Using PBE as implemented in Quantum ESPRESSO, the ionisation energy, electron affinity and band gap of 8 films with (111) faces were calculated. The results are shown below. Structural relaxation had been done earlier, with PBEsol.

```
crystal       crystal structure                              film  ionisation energy (eV)  electron affinity (eV)  band gap (eV)
Ca2OsH6(111)              Fm-3m                            12.4 Å                     3.8                   1.172          2.626
Na2Te(111)         antifluorite                             8.4 Å                     4.1                   1.949          2.201
Ge(111)                 diamond                  16.4 Å, H-capped                     4.4                   4.074          0.301
Si(111)                 diamond                  15.7 Å, H-capped                     4.8                   3.872          0.887
Si3Br(111)                    –  9 Å, H-capped, Br at the surface                     5.3                   4.414          0.869
Cs2SnI6(111)              Fm-3m                            20.0 Å                     5.6                   5.415          0.148
Si3F(111)                     –   9 Å, H-capped, F at the surface                     6.6                   5.747          0.881
SrF2(111)              fluorite                            16.6 Å                     7.7                   1.251          6.476
```

In general, the band gap tends to be smaller where the electron affinity is larger, though not in every case. Si3F(111) goes against this trend. Its electron affinity is larger than that of Ge(111), 5.747 eV against 4.074 eV. Yet its band gap is larger, 0.881 eV against 0.301 eV.